### Results for crystals of space group R-3m: elastic constant C12, elastic constant C11 and minimum optical phonon frequency

We ran SevenNet-l3i5 calculations in SevenNet for 17 crystals of space group R-3m. The table gives the resulting elastic constant C12, elastic constant C11 and minimum optical phonon frequency for each of them.

| crystal | C12 (GPa) | C11 (GPa) | min. optical phonon at Γ (cm⁻¹) |
|---|---|---|---|
| Ca6MgTl | 17 | 30.26 | 24 |
| Al2BiP | 46 | 100.56 | 55 |
| NbCu | 125 | 133.25 | 91 |
| Al4Co | 86 | 136.85 | 59 |
| CoNiGe4 | 99 | 137.66 | 51 |
| SrHfP2 | 49 | 138.75 | 79 |
| Al2Cu3Ag3 | 99 | 152.16 | 48 |
| VCoSi4 | 151 | 169.86 | 191 |
| BaPt4O8 | 66 | 170.64 | 60 |
| SrCa3O4 | 55 | 178.29 | 96 |
| CoPtSi4 | 123 | 192.54 | 74 |
| Mg2Pt3O8 | 99 | 219.58 | 117 |
| HgPt6Sn | 164 | 228.38 | 38 |
| Nb3N2 | 117 | 281.02 | -38 |
| YInN2 | 131 | 291.98 | 114 |
| TiSnN2 | 115 | 318.23 | -229 |
| Zr4HfN5 | 160 | 406.50 | 82 |

The minimum optical phonon frequency does not follow the elastic constant C12 in any clear way in this set. A similar elastic constant C12 does not guarantee a similar minimum optical phonon frequency. Nb3N2 and TiSnN2 have 117 GPa and 115 GPa, but -38 cm⁻¹ and -229 cm⁻¹.

A negative number in the phonon table stands for an imaginary frequency. It tells us that the structure is not stable in this form.